Computed density and volume per atom of crystals of space group P6_3/mmc

The following 8 crystals of space group P6_3/mmc were calculated with PET-OMAD-S. The program was UPET. The table shows their density and volume per atom. One column differs in kind. The mean atomic mass follows from the formula and is not a calculated result.

| crystal | density (g/cm³) | mean atomic mass (u) | volume per atom (Å³) |
|---|---|---|---|
| Zr3Hf | 8.428 | 113 | 22.3 |
| MgTe2 | 4.826 | 93 | 32.1 |
| BaLiSb | 4.788 | 89 | 30.8 |
| CsCaBr3 | 3.790 | 83 | 36.2 |
| Na2MgPb | 4.066 | 69 | 28.3 |
| Mg2Sn | 4.133 | 56 | 22.4 |
| Cu3P | 7.513 | 55 | 12.2 |
| K | 0.914 | 39 | 71.0 |

On the whole, the volume per atom is smaller where the density is higher. This is a tendency, not a law. Not every pair follows this. MgTe2 has a density of 4.826 g/cm³, and Na2MgPb one of 4.066 g/cm³. The volume per atom of MgTe2 is larger, however, at 32.1 Å³ compared with 28.3 Å³. The atoms of MgTe2 take up more room than those of Na2MgPb. Even so, MgTe2 is denser. Its atoms are heavier on average, with 93 u against 69 u. This fully accounts for the difference.